Point defects in crystals that contain oxygen: calculated substitution energy, maximum gap near the Fermi level and maximum atomic spin moment

For 6 point defects in crystals that contain oxygen I computed substitution energy, maximum gap near the Fermi level and maximum atomic spin moment at the PBE level in CP2K. The table gives the values.

| crystal | crystal structure | defect | substitution energy (eV) | max. gap near the Fermi level (eV) | max. spin moment of an atom (μB) |
|---|---|---|---|---|---|
| Al2O3 | R-3c | N-doped, cell of 40 atoms | 5.260 | 4.0 | 0.860 |
| MgO | rock salt | N-doped, cell of 54 atoms | 5.820 | 3.5 | 0.763 |
| HfO2 | P2_1/c | H-doped, cell of 24 atoms | 6.096 | 3.8 | 0.537 |
| Al3GaO6 | R3 | Hg-doped, cell of 40 atoms | 6.512 | 3.1 | 0.130 |
| LuTaO4 | P2/c | Ir-doped, cell of 24 atoms | 9.021 | 2.0 | 1.141 |
| HfSiO4 | F-43m | Ag-doped, cell of 24 atoms | 11.982 | 2.8 | 0.229 |

In most cases a larger maximum gap near the Fermi level goes along with a lower substitution energy. H-doped HfO2 and N-doped MgO are an exception. H-doped HfO2 has the larger maximum gap near the Fermi level (3.8 eV against 3.5 eV). Yet its substitution energy is higher, at 6.096 eV against 5.820 eV. I find the largest maximum gap near the Fermi level for N-doped Al2O3 (4.0 eV) and the smallest for Ir-doped LuTaO4 (2.0 eV). Here every defect is neutral, and the energies count atoms as exchanged with the pure elements.